The table below gives the electron affinity, surface energy, minimum direct gap and mean nearest-neighbour distance of 8 films with (110) faces that contain carbon, all calculated with r2SCAN in VASP 6.6.1.

| crystal | crystal structure | film | electron affinity (eV) | surface energy (J/m²) | minimum direct gap (eV) | mean nearest-neighbour distance (Å) |
|---|---|---|---|---|---|---|
| HfSi2C3(110) | Cmc2_1 | 5.0 Å | 2.389 | 2.270 | 1.4 | 1.875 |
| Ge3C2(110) | Imm2 | 11.4 Å | 4.485 | 1.707 | 0.4 | 2.023 |
| CaC2(110) | I4/mmm | 10.8 Å | 3.345 | 0.456 | 2.1 | 1.696 |
| TaC(110) | zinc blende | 6.8 Å | 4.042 | 2.312 | 0.3 | 2.027 |
| SrC2(110) | I4/mmm | 14.6 Å | 2.829 | 0.416 | 2.3 | 1.763 |
| Si2GeC(110) | I-42d | 3.5 Å | 4.254 | 1.041 | 1.3 | 1.920 |
| Mg2C(110) | antifluorite | 11.5 Å | 3.283 | 1.510 | 0.8 | 2.286 |
| Al4CO4(110) | Cmc2_1 | 9.6 Å | 3.822 | 2.639 | 0.3 | 1.758 |

Broadly, the higher the surface energy, the smaller the minimum direct gap, though the rule is not strict. HfSi2C3(110) goes against this: its surface energy is higher than that of Mg2C(110) (2.270 J/m² against 1.510 J/m²), yet its minimum direct gap is larger (1.4 eV against 0.8 eV).